This brief covers 12 crystals of three elements. Their density and volume per atom were calculated with PET-OMat-S, run in UPET. The mean atomic mass is fixed by the formula and does not depend on the calculations.

| crystal | structure | mean atomic mass (u) | density (g/cm³) | volume per atom (Å³) |
|---|---|---|---|---|
| Cr2WB3 | Amm2 | 53 | 9.68 | 9.161 |
| LaAlO3 | Imma | 43 | 6.38 | 11.139 |
| Fe3Co10Pd | P3m1 | 62 | 9.09 | 11.268 |
| Zr3HfN4 | R-3m | 64 | 8.78 | 12.016 |
| Fe2Co3Pt | Cmmm | 81 | 10.98 | 12.186 |
| Cu3AgN | Pm-3m | 63 | 8.50 | 12.206 |
| GaInN2 | R3m | 53 | 6.34 | 13.911 |
| Sr2WO5 | Pnma | 55 | 6.33 | 14.404 |
| SiGe4C3 | Pmm2 | 44 | 5.04 | 14.614 |
| CoIr2Si6 | P-3m1 | 68 | 7.67 | 14.715 |
| BaCaF4 | R-3m | 42 | 4.06 | 17.285 |
| KCo2As2 | I4/mmm | 61 | 5.17 | 19.696 |

KCo2As2 has the largest volume per atom (19.696 Å³), while Cr2WB3 has the smallest volume per atom (9.161 Å³). Where the volume per atom is larger, the density is mostly lower. Compare Fe2Co3Pt with LaAlO3: the volume per atom is 12.186 Å³ against 11.139 Å³, so larger for Fe2Co3Pt, while the density of Fe2Co3Pt is higher, 10.98 g/cm³ against 6.38 g/cm³. Mean atomic mass explains it: 81 u for Fe2Co3Pt against 43 u for LaAlO3. As density is that mass divided by the volume per atom, this outweighs the larger volume per atom of Fe2Co3Pt.